In the table below are the minimum direct gaps of 10 crystals that contain oxygen. These values were not taken from elsewhere but calculated by us with HSE06 in the unnamed code. The geometries entering these calculations come from an earlier relaxation with r2SCAN. The mean atomic mass depends only on the formula, so it is not an outcome of the calculations.

```
crystal           structure  mean atomic mass (u)  minimum direct gap (eV)
Be4S3O                P-43m                 18.53                    3.522
Sc2Si2O7             P2_1/m                 23.46                    6.596
ZrTi3O8                P2/m                 30.23                    3.587
LaAl2AsO6               R32                 36.38                    2.036
ZnO                     R3m                 40.69                    2.504
Sr2TiO4              I4/mmm                 41.01                    3.699
BaTiO3                 Amm2                 46.64                    4.180
BaSnO3     cubic perovskite                 60.81                    2.950
Sr3Hf2O7             I4/mmm                 60.99                    5.475
La3LuO6                  Cm                 68.77                    5.456
```

We see no clear relation between the mean atomic mass and the minimum direct gap in this table. The minimum direct gap ranges from 2.036 eV for LaAl2AsO6 up to 6.596 eV for Sc2Si2O7.